Cadmium-doped crystals that contain thallium: calculated distance to the site's neighbours and change in volume per atom

For 8 cadmium-doped crystals that contain thallium, the table reports the distance to the site's neighbours and change in volume per atom. All entries come from PBE calculations that we run in VASP.

```
crystal     crystal structure                      defect  mean distance to neighbours (Å)  change in volume (%)
Tl2SnAs2S6                P-3  Cd-doped, cell of 33 atoms                           2.5696                  -0.1
MgTlH3       cubic perovskite  Cd-doped, cell of 40 atoms                           2.8144                  -1.6
LiTlPd2                I4/mmm  Cd-doped, cell of 32 atoms                           2.8469                  -0.5
TlPt2S3                 P-3m1  Cd-doped, cell of 36 atoms                           2.9713                  -4.8
Tl2PdCl4               P4/mmm  Cd-doped, cell of 28 atoms                           2.9741                  -2.7
InTl                     R-3m  Cd-doped, cell of 32 atoms                           3.4190                  -0.9
LaTl3              Cu3Au type  Cd-doped, cell of 32 atoms                           3.4356                  -0.3
TlBi2                  P6/mmm  Cd-doped, cell of 36 atoms                           3.6469                  -0.7
```

No systematic connection between change in volume per atom and distance to the site's neighbours appears in these data. The change in volume per atom ranges from -4.8 % for Cd-doped TlPt2S3 to -0.1 % for Cd-doped Tl2SnAs2S6.